**Films that contain oxygen: ionisation energy, minimum direct gap and electron affinity**

For 8 films that contain oxygen, the ionisation energy, minimum direct gap and electron affinity were calculated with HSE06@PBE in GPAW. The results are listed in the table below. All calculations used structures previously relaxed with r2SCAN.

```
crystal        crystal structure    film  ionisation energy (eV)  minimum direct gap (eV)  electron affinity (eV)
BSbO4(100)                   I-4  12.0 Å                     7.7                     4.44                    3.54
In2O3(100)                  C2/m  17.4 Å                     7.4                     2.11                    5.33
Ta2O5(001)                  C2/c   5.4 Å                     8.6                     4.56                    4.16
GeO2(100)                 rutile   4.4 Å                    10.0                     4.50                    5.56
CsClO3(11-20)                R3m  12.7 Å                     7.4                     6.89                    0.76
MgSiO3(0001)                 R-3   4.6 Å                     5.7                     4.80                    1.06
SiGeO4(001)               P2_1/c   9.4 Å                     8.5                     4.57                    3.90
KIO3(11-20)                  R3m   9.2 Å                     6.9                     4.43                    2.59
```

The ionisation energy ranges from 5.7 eV for MgSiO3(0001) to 10.0 eV for GeO2(100). Crystals with a larger electron affinity tend to have a higher ionisation energy. Compare In2O3(100) (electron affinity 5.33 eV, ionisation energy 7.4 eV) with SiGeO4(001) (electron affinity 3.90 eV, ionisation energy 8.5 eV). The electron affinity is larger for In2O3(100), but the ionisation energy is lower, contrary to the tendency.